Using MACE 0.3.16 with MACE-MPA-0+D3(BJ), I calculated the volume per atom, elastic constant C12, density and elastic constant C11 of 11 crystals that contain manganese, and these are the values.

<table>
<tr><th>crystal</th><th>structure</th><th>volume per atom (Å³)</th><th>C12 (GPa)</th><th>density (g/cm³)</th><th>C11 (GPa)</th></tr>
<tr><td>TiMnIrGe</td><td>F-43m</td><td>13.4</td><td>175.69</td><td>11.4</td><td>283.6</td></tr>
<tr><td>La2MnCdO6</td><td>R-3</td><td>13.1</td><td>126.65</td><td>6.9</td><td>224.5</td></tr>
<tr><td>SrMnSeO6</td><td>P312</td><td>12.8</td><td>89.24</td><td>4.6</td><td>213.7</td></tr>
<tr><td>HfMnIrGe</td><td>F-43m</td><td>15.0</td><td>188.60</td><td>13.8</td><td>200.7</td></tr>
<tr><td>ZrMnIrGe</td><td>F-43m</td><td>15.4</td><td>181.65</td><td>11.1</td><td>165.6</td></tr>
<tr><td>MnZnPCl</td><td>R3m</td><td>22.0</td><td>44.09</td><td>3.5</td><td>82.6</td></tr>
<tr><td>MnBi2Te2Se2</td><td>R3m</td><td>28.2</td><td>27.13</td><td>7.5</td><td>69.0</td></tr>
<tr><td>MnCdSe2</td><td>R3m</td><td>26.9</td><td>40.53</td><td>5.0</td><td>66.8</td></tr>
<tr><td>MnBi2Te2Se2</td><td>R-3m</td><td>27.9</td><td>22.20</td><td>7.5</td><td>63.3</td></tr>
<tr><td>Rb2MnF6</td><td>Fm-3m</td><td>17.8</td><td>12.54</td><td>3.5</td><td>32.9</td></tr>
<tr><td>Cs2MnF6</td><td>Fm-3m</td><td>20.5</td><td>7.45</td><td>3.9</td><td>2.4</td></tr>
</table>

- As a tendency, the crystals whose volume per atom is larger have a lower elastic constant C11.
- One exception is MnBi2Te2Se2 (R3m): its volume per atom is larger than that of Cs2MnF6 (28.2 Å³ against 20.5 Å³), yet its elastic constant C11 is higher (69.0 GPa against 2.4 GPa).
- MnBi2Te2Se2 (R3m) has the largest volume per atom in the table (28.2 Å³), and SrMnSeO6 has the smallest volume per atom (12.8 Å³).

The calculations say nothing about whether each of these crystals can actually be made. Some are known only on paper.